**Table of Poisson's ratio and elastic constant C33 for crystals of space group P6_3/mmc**

The table lists the Poisson's ratio and elastic constant C33 of 6 crystals of space group P6_3/mmc. All values were calculated with PBEsol in VASP.

| crystal | Poisson's ratio | C33 (GPa) |
|---|---|---|
| Ti3AlN2 | 0.21 | 339 |
| Ti3GaN2 | 0.23 | 334 |
| Ti3InN2 | 0.23 | 310 |
| BaAgSb | 0.24 | 52 |
| Mg3Be | 0.28 | 99 |
| InAuO2 | 0.38 | 341 |

The Poisson's ratio is highest for InAuO2, at 0.38. It is lowest for Ti3AlN2, at 0.21. We find no clear link between the elastic constant C33 and the Poisson's ratio here. We can split the table in two. The 3 crystals that contain titanium average 0.22 in Poisson's ratio. The others average 0.30. With 339 GPa and 341 GPa, Ti3AlN2 and InAuO2 hardly differ in elastic constant C33. In Poisson's ratio they clearly do, with 0.21 and 0.38.